## Volume per atom, Young's modulus and minimum direct gap across crystals of space group P4/mmm that contain oxygen

Let me start with what is in the table: 12 crystals of space group P4/mmm that contain oxygen and their volume per atom, Young's modulus and minimum direct gap, each value from a VASP calculation with r2SCAN.

```
crystal    volume per atom (Å³)  Young's modulus (GPa)  minimum direct gap (eV)
WTeO6                     13.49                  356.3                     1.98
BaTaNO2                   13.84                  335.6                     0.71
TaAlPb2O6                 12.24                  295.5                     1.86
Mg3ZnO4                    9.38                  291.6                     4.40
KLaTi2O6                  11.96                  279.6                     2.51
KLaHf2O6                  13.70                  257.2                     4.28
KHf2BiO6                  13.65                  239.3                     3.31
BaZr2PbO6                 14.65                  230.5                     3.90
KLaZr2O6                  14.12                  228.2                     3.80
Sr2InSbO6                 13.73                  196.6                     2.24
Ca6SiGeO2                 20.91                  130.0                     0.21
LuBi2ClO4                 16.48                  112.5                     2.04
```

As a rough rule in this table, a higher Young's modulus goes along with a smaller volume per atom, with some exceptions. One exception is WTeO6 against Mg3ZnO4: WTeO6 has the higher Young's modulus (356.3 GPa against 291.6 GPa), yet its volume per atom is larger, 13.49 Å³ against 9.38 Å³. If you put BaTaNO2 next to KLaTi2O6, you see the tendency fail again. The Young's modulus of BaTaNO2 is higher (335.6 GPa against 279.6 GPa), but its volume per atom (13.84 Å³) is larger than that of KLaTi2O6 (11.96 Å³). There is no simple group trend here. Moving one element down its column of the periodic table, the Young's modulus changes direction along the way: KLaTi2O6 279.6 GPa, KLaZr2O6 228.2 GPa, KLaHf2O6 257.2 GPa.